## Lattice parameter c, volume per atom and density of states near the Fermi level of crystals with the wurtzite structure

The table below lists the lattice parameter c, volume per atom and density of states near the Fermi level of 9 crystals with the wurtzite structure, calculated with PBEsol in CP2K.

<table>
<tr><th>crystal</th><th>c (Å)</th><th>volume per atom (Å³)</th><th>DOS within 0.2 eV of the Fermi level (states/eV per atom)</th></tr>
<tr><td>WN</td><td>6.3940</td><td>11.53</td><td>0.660</td></tr>
<tr><td>NbN</td><td>5.9965</td><td>13.03</td><td>0.303</td></tr>
<tr><td>TaN</td><td>6.0465</td><td>12.72</td><td>0.211</td></tr>
<tr><td>WAs</td><td>8.9456</td><td>16.97</td><td>0.980</td></tr>
<tr><td>RuAs</td><td>6.5063</td><td>20.42</td><td>0.593</td></tr>
<tr><td>RhTe</td><td>8.2264</td><td>23.82</td><td>0.702</td></tr>
<tr><td>WC</td><td>5.9657</td><td>12.32</td><td>0.233</td></tr>
<tr><td>WP</td><td>8.1615</td><td>15.94</td><td>0.670</td></tr>
<tr><td>CoAs</td><td>7.7408</td><td>14.45</td><td>0.898</td></tr>
</table>

Start with the extremes: the density of states near the Fermi level is highest for WAs, at 0.980 states/eV per atom, and lowest for TaN, at 0.211 states/eV per atom. There is a clear tendency in the table. Crystals whose lattice parameter c is larger usually have a density of states near the Fermi level that is higher. Not every pair follows this. For TaN and NbN the lattice parameter c is 6.0465 Å and 5.9965 Å, and the density of states near the Fermi level is 0.211 states/eV per atom and 0.303 states/eV per atom, so TaN has the larger lattice parameter c but the lower density of states near the Fermi level.